Numerical experiment: distance to the site's neighbours, density of states near the Fermi level and substitution energy of tin-doped crystals

PBE calculations in the unnamed code supplied the distance to the site's neighbours, density of states near the Fermi level and substitution energy of the 19 tin-doped crystals in the following table.

```
crystal       crystal structure                                                               defect  mean distance to neighbours (Å)  DOS within 0.4 eV of the Fermi level (states/eV per atom)  substitution energy (eV)
FeReAs                    P-62m                                           Sn-doped, cell of 27 atoms                           2.4167                                                       0.88                      2.03
TiTaAl2                    P2/m                                           Sn-doped, cell of 36 atoms                           2.9473                                                       0.87                      0.28
Hf3TiN2                      Cc                                           Sn-doped, cell of 36 atoms                           2.5148                                                       0.52                      2.97
GaAs                  NiAs type                                           Sn-doped, cell of 36 atoms                           2.8164                                                       0.47                      0.11
Hf4CN2                    I-4m2                                           Sn-doped, cell of 35 atoms                           2.4701                                                       0.44                      3.66
Ti3WSi8                    Amm2                                           Sn-doped, cell of 48 atoms                           2.6955                                                       0.42                      1.45
TaMoN2                    P-3m1                                           Sn-doped, cell of 32 atoms                           2.3821                                                       0.41                      4.31
Al3Ga2                     C2/m                                           Sn-doped, cell of 40 atoms                           3.0088                                                       0.38                      0.53
TaNbC                      P2/m                                           Sn-doped, cell of 24 atoms                           2.5059                                                       0.38                      3.17
In3Ni2                    P-3m1                                           Sn-doped, cell of 30 atoms                           2.6274                                                       0.35                     -0.05
SrAl2GaSi                 P-3m1                                           Sn-doped, cell of 40 atoms                           2.7601                                                       0.32                     -0.06
NiSi                       Pnma                                           Sn-doped, cell of 32 atoms                           2.5893                                                       0.30                      1.29
ZrSi2                      Cmcm  Sn-doped, +1.2% biaxial strain in the (001) plane, cell of 30 atoms                           2.8316                                                       0.26                      0.62
MgAlAu2                P6_3/mmc                                           Sn-doped, cell of 32 atoms                           2.8061                                                       0.23                      0.88
CoNi3Si8                   Pmmm                                           Sn-doped, cell of 24 atoms                           2.4886                                                       0.23                      1.41
Ba2Hg3Pd7O14               C2/m                                           Sn-doped, cell of 26 atoms                           2.0563                                                       0.22                     -1.00
W3MoSi8                    C2/m                                           Sn-doped, cell of 36 atoms                           2.7215                                                       0.15                      2.23
AlPt                      P2_13                                           Sn-doped, cell of 32 atoms                           2.7285                                                       0.14                      1.71
SiGe6C                     P3m1                                           Sn-doped, cell of 32 atoms                           2.5402                                                       0.12                      0.71
```

No clear relation between the substitution energy and the density of states near the Fermi level appears in this table. The highest density of states near the Fermi level belongs to Sn-doped FeReAs (0.88 states/eV per atom) and the lowest to Sn-doped SiGe6C (0.12 states/eV per atom). A mean density of states near the Fermi level of 0.60 states/eV per atom is found for the 3 crystals that contain titanium, and of 0.33 states/eV per atom for the rest. All defects are taken as neutral, with energies given for exchange of atoms with the pure elements.